**Exercise: mean nearest-neighbour distance, surface energy and density of states near the Fermi level for a set of films with (11-20) faces**

The values in the table were not taken from experiment but calculated with PBEsol in SIESTA 5.4.2: they gave the mean nearest-neighbour distance, surface energy and density of states near the Fermi level of 11 films with (11-20) faces.

```
crystal         crystal structure    film  mean nearest-neighbour distance (Å)  surface energy (J/m²)  DOS within 0.2 eV of the Fermi level (states/eV per atom)
Li2F(11-20)             CdI2 type   4.3 Å                                 1.86                  0.648                                                        0.2
ZrTiN2(11-20)               P-6m2   4.6 Å                                 2.02                  2.895                                                        0.6
HfWN2(11-20)                P-6m2   5.5 Å                                 2.11                  1.071                                                        0.2
CoNiAs2(11-20)              P-3m1   3.6 Å                                 2.31                  0.964                                                        0.5
NiTeSe(11-20)                P3m1   9.3 Å                                 2.38                  0.914                                                        0.6
S(11-20)                    Pm-3m   8.9 Å                                 2.45                  0.474                                                        0.5
Al3Ni(11-20)                 R-3m   4.3 Å                                 2.51                  1.620                                                        0.7
PtRh(11-20)                  R-3m   9.5 Å                                 2.64                  2.746                                                        1.8
BaSi2(11-20)            CdI2 type  10.2 Å                                 2.72                  0.623                                                        0.3
Ag(11-20)                    R-3m   7.2 Å                                 2.81                  1.292                                                        0.2
Bi(11-20)                    R-3m   4.6 Å                                 3.06                  0.349                                                        0.3
```

In this set, the mean nearest-neighbour distance ranged from 1.86 Å for Li2F(11-20) to 3.06 Å for Bi(11-20). We found no clear connection between mean nearest-neighbour distance and surface energy among these crystals.